Overview of minimum direct gaps for crystals that contain oxygen

This page gives calculated minimum direct gaps for 9 crystals that contain oxygen. The calculations were done in VASP 6.6.1 at the mBJ level. Before these calculations, all structures were relaxed with PBEsol. The mean atomic mass is not a calculated result. It follows directly from the formula.

```
crystal     structure  mean atomic mass (u)  minimum direct gap (eV)
ZnCdW2O8           P2                 56.12                     3.96
Y2HfSiO7           Cm                 45.13                     6.92
Zn2AlIn3O8       R-3m                 45.01                     3.69
Si2As2O        Cmc2_1                 44.40                     1.81
Zn3GaInO6         R3m                 43.33                     2.76
HfTiSi2O8       I-4m2                 34.21                     3.57
CaCdC2O6          R-3                 27.25                     7.02
TiO2             Pbca                 26.62                     3.27
Na2AlCoO4        C2/m                 24.49                     4.21
```

CaCdC2O6 comes out with the largest minimum direct gap, at 7.02 eV, while Si2As2O has the smallest minimum direct gap, at 1.81 eV. Sorting by mean atomic mass does not bring the minimum direct gap into any recognisable order. The mean atomic mass hardly differs between Y2HfSiO7 (45.13 u) and Zn2AlIn3O8 (45.01 u). The minimum direct gap does, though: 6.92 eV for Y2HfSiO7, 3.69 eV for Zn2AlIn3O8.